**Computed Poisson's ratio and c-axis thermal expansion coefficient at 300 K of crystals of space group P-6m2**

The table lists the Poisson's ratio and c-axis thermal expansion coefficient at 300 K of 9 crystals of space group P-6m2, which we calculate with PET-OMAD-S in UPET.

| crystal | Poisson's ratio | c-axis thermal expansion coefficient at 300 K (×10⁻⁶/K) |
|---|---|---|
| BaScGeH | 0.25 | 44.31 |
| Al2CuPt | 0.33 | 16.43 |
| Al3Rh | 0.32 | 13.15 |
| ZrHfN2 | 0.24 | 11.28 |
| ZrTiN2 | 0.25 | 9.68 |
| NiRh3 | 0.32 | 8.62 |
| TiVC2 | 0.32 | 4.96 |
| SiC | 0.21 | 4.56 |
| Al3Pt | 0.39 | −6.88 |

Across the table, the Poisson's ratio gives no clear guide to the c-axis thermal expansion coefficient at 300 K. Splitting the table, we find a mean Poisson's ratio of 0.35 for the 3 crystals that contain aluminium and of 0.27 for all others. At 0.39, the Poisson's ratio of Al3Pt exceeds that of every other crystal here, and at 0.21, the Poisson's ratio of SiC falls below all the rest.